The table below lists the band gap and elastic constant C13 of 7 crystals of space group P-3m1 that contain tellurium, all calculated with LDA in CP2K 2026.2.

```
crystal      band gap (eV)  C13 (GPa)
Y2Ge2Te5             0.870       20.3
Al2Ge2Te5            0.000       22.1
ZnPb2Te2S            0.000       46.3
GeSnTe4              0.000       50.9
Mo2Te3Se             0.401       14.1
SbTe                 0.000       31.4
GeBi2Sb2Te7          0.160       30.3
```

Of all the crystals here, GeSnTe4 has the highest elastic constant C13 (50.9 GPa) and Mo2Te3Se the lowest (14.1 GPa). A higher elastic constant C13 mostly comes with a smaller band gap. The trend does not hold for Y2Ge2Te5 and Mo2Te3Se. With 20.3 GPa against 14.1 GPa, Y2Ge2Te5 is the one whose elastic constant C13 is higher, but its band gap is larger (0.870 eV against 0.401 eV).